# Density, formation energy and mean nearest-neighbour distance computed for crystals of three elements

For 15 crystals of three elements, the table gives the density, formation energy and mean nearest-neighbour distance as calculated in VASP 6.6.1 at the PBEsol level. The column for mean atomic mass comes from the formula, not from the calculations.

| crystal | structure | mean atomic mass (u) | density (g/cm³) | formation energy (eV/atom) | mean nearest-neighbour distance (Å) |
|---|---|---|---|---|---|
| AlCo4W | F-43m | 74.43 | 10.8 | -0.1001 | 2.4218 |
| CrMo3N4 | P-6m2 | 49.48 | 8.8 | -0.6280 | 2.0972 |
| Hg4Te3Se | R3m | 158.02 | 7.9 | -0.1488 | 2.7602 |
| YIn3N4 | Cmmm | 61.17 | 7.8 | -0.3712 | 2.3245 |
| Cu4AsP | P4mm | 60.01 | 7.6 | -0.0182 | 2.3610 |
| MgHgTe2 | Imma | 120.02 | 7.5 | -0.3954 | 2.9630 |
| Zn3CdO4 | Pm-3m | 46.57 | 7.2 | -1.2097 | 2.2069 |
| Al3FeNi4 | Cmmm | 46.45 | 6.7 | -0.4951 | 2.4494 |
| Al3Ni2Cu3 | C2/m | 48.62 | 6.6 | -0.2954 | 2.4009 |
| BePbS2 | R-3m | 70.08 | 6.4 | -0.4327 | 2.5181 |
| Sc2GeTe4 | Cmme | 96.13 | 5.7 | -0.8061 | 2.8890 |
| Ba2SiO4 | Pnma | 52.39 | 5.6 | -3.0652 | 1.9256 |
| MgCdO2 | P-4m2 | 42.18 | 5.0 | -1.8411 | 2.0376 |
| CaNiH3 | cubic perovskite | 20.36 | 4.0 | -0.5515 | 1.8844 |
| Mg6SO5 | P2/m | 21.49 | 3.3 | -2.4343 | 2.1275 |

The formation energy ranges from -3.0652 eV/atom for Ba2SiO4 to -0.0182 eV/atom for Cu4AsP. The density and the formation energy tend to rise together: a higher density usually comes with a higher formation energy. CrMo3N4 and Al3Ni2Cu3 run counter to this tendency. The density of CrMo3N4 (8.8 g/cm³) exceeds that of Al3Ni2Cu3 (6.6 g/cm³), whereas the formation energy of CrMo3N4 (-0.6280 eV/atom) is lower than that of Al3Ni2Cu3 (-0.2954 eV/atom). Zn3CdO4 is another exception: it has the higher density (7.2 g/cm³ against 6.4 g/cm³ for BePbS2), yet its formation energy is lower (-1.2097 eV/atom against -0.4327 eV/atom). For the 4 entries that contain oxygen, the mean formation energy comes to -2.1376 eV/atom. The other entries average -0.3857 eV/atom.